Computed maximum gap near the Fermi level, maximum shift of a host atom and outward shift of the neighbours: point defects in crystals that contain cadmium

Below are maximum gap near the Fermi level, maximum shift of a host atom and outward shift of the neighbours of 10 point defects in crystals that contain cadmium, all computed with r2SCAN using the unnamed code.

```
crystal      crystal structure                                               defect  max. gap near the Fermi level (eV)  max. shift of a host atom (Å)  mean outward shift of neighbours (Å)
Cd3Hg3Te5S                  Cm    Te-on-Hg antisite (site 1 of 3), cell of 36 atoms                               0.432                           0.59                                  0.15
Zn3CdHg3Te7                R3m    Hg-on-Zn antisite (site 1 of 3), cell of 42 atoms                               0.290                           0.18                                  0.15
ZnCdHg2Te4                 I-4                  Cd-on-Zn antisite, cell of 32 atoms                               0.426                           0.15                                  0.15
Cd3Hg2Se2S3                R3m   Hg-on-Se antisite (next to 4 Hg), cell of 40 atoms                               0.688                           0.56                                  0.14
GaInCdSe4                  I-4                  In-on-Cd antisite, cell of 35 atoms                               1.512                           0.05                                  0.05
Cd2Sn2AsP3                  C2                         As vacancy, cell of 31 atoms                               0.368                           0.37                                  0.00
MgCdSeS                   P3m1                   S-on-Se antisite, cell of 36 atoms                               1.997                           0.12                                 -0.09
Mg2Zn3CdO6                P3m1                  Zn-on-Cd antisite, cell of 48 atoms                               2.082                           0.11                                 -0.10
MgZnCdTe3                 P3m1                  Zn-on-Cd antisite, cell of 24 atoms                               1.591                           0.15                                 -0.14
CdHgS2                     R3m  S vacancy (next to 1 Cd and 3 Hg), cell of 27 atoms                               1.337                           0.68                                 -0.34
```

With 2.082 eV, the Zn-on-Cd antisite in Mg2Zn3CdO6 tops the table in maximum gap near the Fermi level. At the bottom is the Hg-on-Zn antisite in Zn3CdHg3Te7, with 0.290 eV. A larger maximum gap near the Fermi level mostly goes with a smaller outward shift of the neighbours. One case against the tendency is the S-on-Se antisite in MgCdSeS versus the S vacancy in CdHgS2: maximum gap near the Fermi level 1.997 eV against 1.337 eV, but outward shift of the neighbours -0.09 Å against -0.34 Å, so the outward shift of the neighbours of the S-on-Se antisite in MgCdSeS is larger. For the 3 entries that contain magnesium, the mean maximum gap near the Fermi level comes to 1.890 eV, compared with 0.722 eV for the rest.